The table lists the mean nearest-neighbour distance and band gap of 9 crystals that contain oxygen, all calculated with LAK in VASP.

```
crystal  structure  mean nearest-neighbour distance (Å)  band gap (eV)
HfTiO4        Pmmm                                2.014          2.301
B3AsO6          C2                                1.412          5.150
Sc2AsO        R-3m                                2.460          0.000
ZrTiO4      P2_1/c                                1.993          2.572
CsBrO3         R3m                                1.978          4.502
TiSiO4       F-43m                                1.649          4.559
ZrPb2O4     I4/mmm                                2.190          2.386
RbK2AuO     P4/mmm                                2.873          0.417
MgTiO3         R-3                                1.919          4.037
```

At the top of the band gap range stands B3AsO6 with 5.150 eV. At the bottom stands Sc2AsO with 0.000 eV. As the mean nearest-neighbour distance grows, the band gap tends to fall, though not in every case. CsBrO3 and MgTiO3 go against this tendency. CsBrO3 has the larger mean nearest-neighbour distance (1.978 Å against 1.919 Å), yet its band gap, 4.502 eV, is larger than that of MgTiO3, 4.037 eV. The mean nearest-neighbour distance barely separates HfTiO4 (2.014 Å) from CsBrO3 (1.978 Å), while the band gap does: 2.301 eV against 4.502 eV.